Below are outward shift of the neighbours and gap between filled and empty levels for 6 point defects in crystals that contain zinc. Every value comes from r2SCAN calculations done in the unnamed code.

```
crystal,crystal structure,defect,mean outward shift of neighbours (Å),gap between filled and empty levels (eV)
Zn2SeS,R3m,"Zn vacancy (next to 1 S and 3 Se), cell of 27 atoms",-0.13,0.00
ZnCdTe2,P-4m2,"Cd vacancy, cell of 31 atoms",-0.24,0.00
MgZn6Te2Se5,R3m,"Zn vacancy (site 2 of 6), cell of 41 atoms",-0.22,0.00
Zn5TeSe3S,Imm2,"Zn vacancy (site 2 of 5), cell of 29 atoms",-0.23,0.92
Zn2SiGeAs4,I-4,"Si-on-Ge antisite, cell of 40 atoms",-0.06,1.08
MgZnO2,R-3m,"O vacancy, cell of 51 atoms",-0.05,2.40
```

The largest outward shift of the neighbours in the table belongs to the O vacancy in MgZnO2 (-0.05 Å), the smallest outward shift of the neighbours to the Cd vacancy in ZnCdTe2 (-0.24 Å). As a rule, though with exceptions, the gap between filled and empty levels is larger in crystals whose outward shift of the neighbours is larger. An exception is the Zn vacancy in Zn2SeS against the Zn vacancy in Zn5TeSe3S. Its outward shift of the neighbours is larger (-0.13 Å against -0.23 Å), yet its gap between filled and empty levels is smaller (0.00 eV against 0.92 eV).